For 9 crystals of three elements, the table gives the effective electron mass, minimum optical phonon frequency and elastic constant C13 as calculated with PBE in VASP. The mean atomic mass follows from the formula and is not a calculated result.

| crystal | electron mass (mₑ) | mean atomic mass (u) | min. optical phonon at Γ (cm⁻¹) | C13 (GPa) |
|---|---|---|---|---|
| YAl4N5 (I4/m) | 0.41 | 27 | -192.71 | 126.1 |
| AlGa3O6 (R3) | 0.26 | 33 | 156.27 | 111.7 |
| Hf3Si3N8 (R3) | 0.91 | 52 | 78.19 | 99.8 |
| ZnSiO3 (R-3) | 0.33 | 28 | 131.27 | 77.4 |
| ZnCdSe2 (P3m1) | 0.07 | 84 | 41.46 | 31.9 |
| Mg4PCl5 (P-62m) | 0.33 | 31 | 70.43 | 14.2 |
| Tl3I2Br (P-6m2) | 0.27 | 158 | 19.62 | 11.9 |
| BaLiBi (P-6m2) | 0.07 | 118 | 61.93 | 9.4 |
| CsLiI2 (P-3m1) | 0.36 | 98 | -57.85 | 7.8 |

- In general, the mean atomic mass is lower for crystals whose elastic constant C13 is higher.
- Against this tendency, AlGa3O6 has a higher elastic constant C13 than ZnSiO3 (111.7 GPa and 77.4 GPa) and still a higher mean atomic mass (33 u and 28 u).
- Of all entries, YAl4N5 has the highest elastic constant C13 and CsLiI2 the lowest elastic constant C13, with 126.1 GPa and 7.8 GPa.

Phonon frequencies below zero in this table are imaginary frequencies. They indicate that the structure is not stable in this form.